The table lists entropy at 298 K and maximum zone-centre phonon frequency without LO shift for 17 crystals of three elements. All values were calculated with PET-OMAD-S in UPET 0.3.1.

| crystal | entropy at 298 K (J/(K·mol of atoms)) | max. phonon at Γ, no LO shift (cm⁻¹) |
|---|---|---|
| CsYTe2 (R-3m) | 48.5 | 176 |
| CaAuBi (half-Heusler) | 44.9 | 182 |
| Ba2PCl (R-3m) | 43.7 | 218 |
| CuPtSb2 (P-3m1) | 42.4 | 211 |
| TiGaCu2 (Heusler) | 34.9 | 243 |
| In3AsP2 (I-4m2) | 34.5 | 314 |
| TiNbRu6 (P4/mmm) | 33.1 | 246 |
| Al3InAs4 (Pm) | 30.8 | 356 |
| LaRu2P2 (I4/mmm) | 30.4 | 378 |
| KLiS (P4/nmm) | 29.4 | 399 |
| AlNiCu2 (P2/m) | 29.0 | 336 |
| AlCuS2 (I-42d) | 27.2 | 431 |
| TaRuN (P4/nmm) | 25.1 | 588 |
| ZnBeS2 (P-4m2) | 22.3 | 570 |
| LiAlSi (half-Heusler) | 20.6 | 372 |
| BiPO4 (I4_1/a) | 19.6 | 930 |
| GaAlN2 (P4/mmm) | 15.0 | 642 |

The maximum zone-centre phonon frequency without LO shift and the entropy at 298 K tend to move in opposite directions in this table. The tendency does not hold for AlCuS2 and LiAlSi. Here AlCuS2 has the higher maximum zone-centre phonon frequency without LO shift, 431 cm⁻¹ against 372 cm⁻¹, but a higher entropy at 298 K, 27.2 J/(K·mol of atoms) against 20.6 J/(K·mol of atoms). The maximum zone-centre phonon frequency without LO shift ranges from 176 cm⁻¹ for CsYTe2 to 930 cm⁻¹ for BiPO4.